Data set on crystals that contain phosphorus: Debye temperature, formation energy, density and volume per atom

For 11 crystals that contain phosphorus, the Debye temperature, formation energy, density and volume per atom were computed with PET-OMAD-S using UPET, and the results are collected in the following table.

\begin{tabular}{lrrrrr}
\hline
crystal & structure & elastic Debye temperature (K) & formation energy (eV/atom) & density (g/cm³) & volume per atom (Å³) \\
\hline
Ga6PN5 & P31m & 563.46 & -0.48 & 5.71 & 12.6 \\
Nb3AsP2 & C2 & 458.56 & -0.98 & 7.14 & 16.1 \\
Al5As2PN2 & R3m & 409.70 & -0.51 & 3.38 & 16.9 \\
Al6Ga4In2As3P9 & P1 & 379.43 & -0.41 & 3.74 & 21.7 \\
Al8As7P & Pm & 378.48 & -0.45 & 3.55 & 22.6 \\
AlGaIn2P4 & P3m1 & 340.48 & -0.31 & 4.10 & 22.8 \\
Mg2GeSnP4 & I-4 & 334.93 & -0.29 & 3.23 & 23.4 \\
MgGeAsP & I2\_12\_12\_1 & 317.10 & -0.26 & 3.63 & 23.2 \\
In2CdSnAs3P & Cc & 236.47 & -0.13 & 5.43 & 27.4 \\
GaInSbP3 & P3m1 & 206.28 & 0.05 & 4.52 & 24.4 \\
AlIn4BBi4P2 & C222 & 184.35 & 0.17 & 6.60 & 29.3 \\
\hline
\end{tabular}

Of the crystals listed, Ga6PN5 has the highest Debye temperature, 563.46 K, and AlIn4BBi4P2 has the lowest Debye temperature, 184.35 K. When the crystals are compared in pairs, the one with the higher Debye temperature usually has the smaller volume per atom. A counterexample is Mg2GeSnP4, whose Debye temperature (334.93 K) is higher than that of MgGeAsP (317.10 K) but whose volume per atom (23.4 Å³) is larger than the value for MgGeAsP (23.2 Å³). Separating the 5 crystals that contain indium from the others gives mean Debye temperatures of 269.40 K and 410.37 K, respectively.